Crystals that contain aluminium: band gaps

The following table collects the calculated band gaps of 10 crystals that contain aluminium. The calculations were carried out in the unnamed plane-wave code at the HSE06 level. Mean atomic masses are included for reference. They are fixed by the formula and are not calculated quantities.

```
crystal             band gap (eV)  mean atomic mass (u)
MgAl2O4 (spinel)             7.21                 20.32
AlN (rock salt)              6.14                 20.49
Al4C3 (R-3m)                 2.16                 20.57
ZnAl2O4 (spinel)             5.98                 26.19
AlP (zinc blende)            2.28                 28.98
TiAl3 (I4/mmm)               0.00                 32.20
Al4SbP3 (P-4m2)              1.30                 40.33
LaAlO3 (R-3c)                4.92                 42.78
Al2SbP (Pmc2_1)              1.48                 51.67
AlSb (zinc blende)           1.77                 74.37
```

Of all crystals listed, MgAl2O4 has the largest band gap (7.21 eV) and TiAl3 the smallest (0.00 eV). The band gap and the mean atomic mass tend to move in opposite directions across the table.

The tendency does not hold for AlSb and TiAl3. With a band gap of 1.77 eV, AlSb exceeds TiAl3 (0.00 eV), but the mean atomic mass of AlSb, 74.37 u, is higher than that of TiAl3, 32.20 u. Likewise, LaAlO3 has a larger band gap than Al4C3, at 4.92 eV compared with 2.16 eV, but the mean atomic mass of LaAlO3 (42.78 u) is higher than that of Al4C3 (20.57 u). A mean band gap of 6.04 eV is found for the 3 crystals that contain oxygen, and one of 2.16 eV for the rest.